Computed band gaps of crystals that contain aluminium

Let's look at 10 crystals that contain aluminium. We use FLEUR MaX-R8.1 with LDA to calculate their band gaps, and the table sums them up. We take the crystal structures as relaxed beforehand with PBE+D3(BJ), and compute everything here on top of them. We work out the mean atomic mass from the formula, so it isn't a result of the calculations.

```
crystal,structure,mean atomic mass (u),band gap (eV)
Al2Se3,P-3m1,58.18,0.25
AlInBiSb,Pmm2,118.14,0.00
AlBPN,R3m,20.69,0.69
AlAuBrN,R3m,79.47,0.00
AlP,R-3m,28.98,0.58
AlBSb2,P-3m1,70.33,0.00
Al2TeSe2,R3m,67.90,0.00
Al2SeS2,P-3m1,39.41,0.28
AlGaIn2Se3S,P3m1,74.41,0.46
Al2Te2Se,R-3m,77.63,0.00
```

If we compare any two crystals, the one with the larger band gap most often has the lower mean atomic mass. Not every pair follows it. AlGaIn2Se3S has a band gap of 0.46 eV and Al2Se3 one of 0.25 eV, but the mean atomic mass of AlGaIn2Se3S is 74.41 u, which is higher than the 58.18 u of Al2Se3.